Computed formation energy and density of states near the Fermi level across crystals that contain tin

We report the formation energy and density of states near the Fermi level of 9 crystals that contain tin. The values were obtained from PBEsol calculations in Quantum ESPRESSO. The column for mean atomic mass is derived from the formula, not from the calculations.

```json
[
  {"crystal": "Si4Ge2SnC3", "structure": "P3m1", "formation energy (eV/atom)": 0.37, "mean atomic mass (u)": 41.23, "DOS within 0.2 eV of the Fermi level (states/eV per atom)": 0.15},
  {"crystal": "Cu3Sn", "structure": "Pmmn", "formation energy (eV/atom)": -0.02, "mean atomic mass (u)": 77.34, "DOS within 0.2 eV of the Fermi level (states/eV per atom)": 0.27},
  {"crystal": "Ag3Sn", "structure": "P6_3/mmc", "formation energy (eV/atom)": -0.05, "mean atomic mass (u)": 110.58, "DOS within 0.2 eV of the Fermi level (states/eV per atom)": 0.26},
  {"crystal": "NiCuSn2", "structure": "Pmma", "formation energy (eV/atom)": -0.18, "mean atomic mass (u)": 89.91, "DOS within 0.2 eV of the Fermi level (states/eV per atom)": 0.43},
  {"crystal": "Ni3AuSn4", "structure": "P2/m", "formation energy (eV/atom)": -0.27, "mean atomic mass (u)": 105.99, "DOS within 0.2 eV of the Fermi level (states/eV per atom)": 0.50},
  {"crystal": "Ni4SiSn3", "structure": "Pm", "formation energy (eV/atom)": -0.29, "mean atomic mass (u)": 77.37, "DOS within 0.2 eV of the Fermi level (states/eV per atom)": 0.29},
  {"crystal": "ZnCu2SnO4", "structure": "P-3m1", "formation energy (eV/atom)": -0.86, "mean atomic mass (u)": 46.90, "DOS within 0.2 eV of the Fermi level (states/eV per atom)": 0.59},
  {"crystal": "HfRuSn2O6", "structure": "P4/mmm", "formation energy (eV/atom)": -1.68, "mean atomic mass (u)": 61.30, "DOS within 0.2 eV of the Fermi level (states/eV per atom)": 0.37},
  {"crystal": "CaNbSnPbO6", "structure": "F-43m", "formation energy (eV/atom)": -2.07, "mean atomic mass (u)": 55.49, "DOS within 0.2 eV of the Fermi level (states/eV per atom)": 0.50}
]
```

Of all crystals listed, ZnCu2SnO4 has the highest density of states near the Fermi level (0.59 states/eV per atom), while Si4Ge2SnC3 has the lowest density of states near the Fermi level (0.15 states/eV per atom). The formation energy mostly decreases as the density of states near the Fermi level increases, so a higher density of states near the Fermi level usually means a lower formation energy. The tendency does not hold for Ni3AuSn4 and HfRuSn2O6. Although Ni3AuSn4 has a higher density of states near the Fermi level, 0.50 states/eV per atom compared with 0.37 states/eV per atom, its formation energy of -0.27 eV/atom is higher than the -1.68 eV/atom of HfRuSn2O6. The 3 crystals that contain oxygen have a mean density of states near the Fermi level of 0.49 states/eV per atom, compared with 0.32 states/eV per atom for the others.